# Calculated mean nearest-neighbour distance, work function and band gap of films that contain cadmium

This page collects calculated mean nearest-neighbour distance, work function and band gap for 11 films that contain cadmium. The calculations were carried out in VASP at the PBEsol level.

| crystal | crystal structure | film | mean nearest-neighbour distance (Å) | work function (eV) | band gap (eV) |
|---|---|---|---|---|---|
| ScCd3(0001) | – | 10 Å, Cd at the surface | 3.00 | 4.010 | 0.000 |
| ZrCd2(110) | I4/mmm | 6.6 Å | 2.99 | 3.979 | 0.000 |
| CdO(110) | rock salt | 10.0 Å | 2.28 | 4.977 | 0.000 |
| Cd3Au(111) | Cu3Au type | 7.4 Å | 2.97 | 4.440 | 0.000 |
| CdPtPb(110) | – | 9 Å, Cd at the surface | 2.76 | 4.265 | 0.000 |
| Cd3Ni2O5(110) | – | 9 Å, Ni at the surface | 1.99 | 5.173 | 0.000 |
| Cd5Ag3Au2(11-20) | – | 8 Å, Au at the surface | 2.81 | 4.363 | 0.000 |
| CdPb(11-20) | R-3m | 10.1 Å | 3.05 | 3.915 | 0.000 |
| Mg3Cd(10-11) | – | 7 Å, Cd at the surface | 2.98 | 3.788 | 0.000 |
| CdAg3(0001) | P6_3/mmc | 7.2 Å | 2.89 | 4.556 | 0.000 |
| YCdPt(110) | I4mm | 10.3 Å | 2.84 | 3.835 | 0.000 |

Of all crystals in the table, Cd3Ni2O5(110) has the smallest mean nearest-neighbour distance (1.99 Å) and CdPb(11-20) the largest (3.05 Å). When the crystals are compared by mean nearest-neighbour distance, those with the larger values are mostly found to have a smaller work function. ScCd3(0001) and YCdPt(110) go against this. Although the mean nearest-neighbour distance of ScCd3(0001) (3.00 Å) is larger than that of YCdPt(110) (2.84 Å), a larger work function is obtained for ScCd3(0001): 4.010 eV against 3.835 eV.